## Table of elastic constant C12 and maximum zone-centre phonon frequency without LO shift: crystals of two elements

For 13 crystals of two elements, SIESTA 5.4.2 calculations at the AM05 level give the elastic constant C12 and maximum zone-centre phonon frequency without LO shift shown below.

\begin{tabular}{lrrr}
\hline
crystal & structure & C12 (GPa) & max. phonon at Γ, no LO shift (cm⁻¹) \\
\hline
TaN & WC type & 220.1 & 552 \\
NbN & WC type & 214.9 & 544 \\
WN & WC type & 213.2 & 486 \\
GeO2 & rutile & 174.6 & 801 \\
NiH & rock salt & 168.5 & 658 \\
AlN & wurtzite & 134.4 & 718 \\
HfN & rock salt & 114.0 & 502 \\
ZrN & rock salt & 110.2 & 495 \\
NaAu2 & P6/mmm & 85.1 & 199 \\
HgS & zinc blende & 64.0 & 189 \\
GaAs & wurtzite & 41.7 & 267 \\
NaSn3 & Cu3Au type & 33.1 & 172 \\
PbS & rock salt & 14.3 & 83 \\
\hline
\end{tabular}

By and large, the crystals with the higher elastic constant C12 are also those with the higher maximum zone-centre phonon frequency without LO shift. TaN and GeO2 break the pattern. The elastic constant C12 of TaN is higher (220.1 GPa against 174.6 GPa), but its maximum zone-centre phonon frequency without LO shift is lower (552 cm⁻¹ against 801 cm⁻¹). Mean maximum zone-centre phonon frequency without LO shift: 550 cm⁻¹ for the 6 crystals that contain nitrogen, 338 cm⁻¹ for the rest.